The distance to the site's neighbours and density of states near the Fermi level of point defects in crystals that contain silicon

This table covers 16 point defects in crystals that contain silicon. Their distance to the site's neighbours and density of states near the Fermi level were obtained from calculations with r2SCAN in VASP 6.6.1.

| crystal | crystal structure | defect | mean distance to neighbours (Å) | DOS within 0.4 eV of the Fermi level (states/eV per atom) |
|---|---|---|---|---|
| Hf3Co2Si3 | Cmcm | 16.7% Ti | 3.00 | 0.69 |
| Si2GeC | Cmm2 | 25% As | 2.35 | 0.13 |
| Si8Ge7C | Amm2 | 7.14% Sb | 2.55 | 0.07 |
| Ta3SiC2 | P6_3/mmc | 25% B | 2.26 | 0.36 |
| SiC | rock salt | 12.5% Al | 2.07 | 0.18 |
| Ni4Si3Ge | Pmm2 | 16.7% As | 2.54 | 0.35 |
| Hf3Si2 | P4/mbm | 8.33% Nb | 2.72 | 0.58 |
| PdPt3Si2 | C222 | 25% As | 2.55 | 0.28 |
| Nb2MoSi6 | C222 | 12.5% Ta | 2.68 | 0.29 |
| WSi2 | I4/mmm | 5.56% Fe | 2.62 | 0.22 |
| Si4GeC3 | P-43m | 8.33% N | 1.98 | 0.05 |
| BaAlSi | P-6m2 | Sr-doped, cell of 24 atoms | 3.55 | 0.46 |
| Pt3IrSi4 | Pm | 12.5% Ga | 2.63 | 0.19 |
| NbSi2 | P6_422 | 16.7% As | 2.88 | 0.28 |
| Ti3NbSi2Ge2 | Pmmm | 25% Al | 2.82 | 0.56 |
| Al2CoNi4Si3 | Amm2 | 25% Ag | 3.09 | 0.44 |

Of all entries, the largest distance to the site's neighbours belongs to Sr-doped BaAlSi (3.55 Å) and the smallest distance to the site's neighbours to Si4GeC3 with 8.33% N (1.98 Å). Where the distance to the site's neighbours is larger, the density of states near the Fermi level is usually higher too. Take Pt3IrSi4 with 12.5% Ga and Ta3SiC2 with 25% B. The distance to the site's neighbours of Pt3IrSi4 with 12.5% Ga is larger, 2.63 Å against 2.26 Å, but its density of states near the Fermi level, 0.19 states/eV per atom, is lower than that of Ta3SiC2 with 25% B, 0.36 states/eV per atom. A close match in distance to the site's neighbours between Si8Ge7C with 7.14% Sb (2.55 Å) and Ni4Si3Ge with 16.7% As (2.54 Å) does not extend to the density of states near the Fermi level, which is 0.07 states/eV per atom and 0.35 states/eV per atom respectively.